The Poisson's ratio and shear modulus of 18 crystals of three elements were calculated with PET-MAD-S 1.6 in UPET 0.3.1, and the results are collected in the following table.

\begin{tabular}{lrrr}
\hline
crystal & structure & Poisson's ratio & shear modulus (GPa) \\
\hline
AlPtMo6 & Pm-3 & 0.25 & 131.6 \\
Zr3Si3N8 & R-3m & 0.29 & 118.3 \\
GaAl3As4 & Pm & 0.26 & 39.7 \\
Rb4PCl & P-6m2 & 0.35 & 4.4 \\
Rb2WCl6 & Fm-3m & 0.33 & 5.7 \\
Al4As3P & P-4m2 & 0.25 & 41.6 \\
Si3Ge3N8 & Cc & 0.26 & 116.5 \\
LiYS2 & R-3m & 0.24 & 32.0 \\
Zr5CN4 & R-3m & 0.23 & 142.3 \\
ScCuTe2 & I-42d & 0.43 & 7.2 \\
Ag3PSe4 & Pmn2\_1 & 0.36 & 13.1 \\
Ti2AlAg & P3m1 & 0.40 & 19.9 \\
LaZnHg2 & Heusler & 0.47 & 4.7 \\
WSn2O5 & C2/m & 0.28 & 17.5 \\
Ca2AuC & Cmcm & 0.33 & 21.2 \\
Ga2PN & P-4m2 & 0.26 & 71.1 \\
Ga2AsCl & Pmn2\_1 & 0.31 & 13.0 \\
GaIn4N5 & R-3m & 0.30 & 89.9 \\
\hline
\end{tabular}

If we order the crystals by shear modulus, the Poisson's ratio mostly decreases along the list, so a higher shear modulus tends to come with a lower Poisson's ratio. A case that runs against it is Zr3Si3N8, whose shear modulus of 118.3 GPa exceeds the 32.0 GPa of LiYS2, while its Poisson's ratio of 0.29 is higher than the value for LiYS2, 0.24. The Poisson's ratio is highest for LaZnHg2, at 0.47, and lowest for Zr5CN4, at 0.23.